**Table of band gap, density of states near the Fermi level and volume per atom for crystals that contain lithium**

The table lists the band gap, density of states near the Fermi level and volume per atom of 6 crystals that contain lithium, as calculated with PBE+D3(BJ) in Quantum ESPRESSO. Unlike the other columns, the mean atomic mass follows directly from the formula.

```
crystal   structure  band gap (eV)  DOS within 0.2 eV of the Fermi level (states/eV per atom)  mean atomic mass (u)  volume per atom (Å³)
Ca2LiIn     Heusler           0.00                                                        0.6                 50.48                27.394
Ca2LiTl     Heusler           0.00                                                        0.5                 72.87                27.285
LiIn      CsCl type           0.00                                                        0.3                 60.88                18.291
Li2Ag4O3      P-3m1           0.00                                                        0.5                 54.82                12.473
Li2C3          C2/m           0.00                                                        0.1                  9.98                 9.131
Li2N3          C2/m           0.00                                                        0.1                 11.18                 8.768
```

A tendency can be seen for the density of states near the Fermi level to be higher in crystals whose volume per atom is larger. This does not hold for every pair. LiIn has a larger volume per atom than Li2Ag4O3 (18.291 Å³ against 12.473 Å³), but a lower density of states near the Fermi level (0.3 states/eV per atom against 0.5 states/eV per atom). Of all crystals in the table, Li2N3 has the smallest volume per atom (8.768 Å³) and Ca2LiIn the largest (27.394 Å³).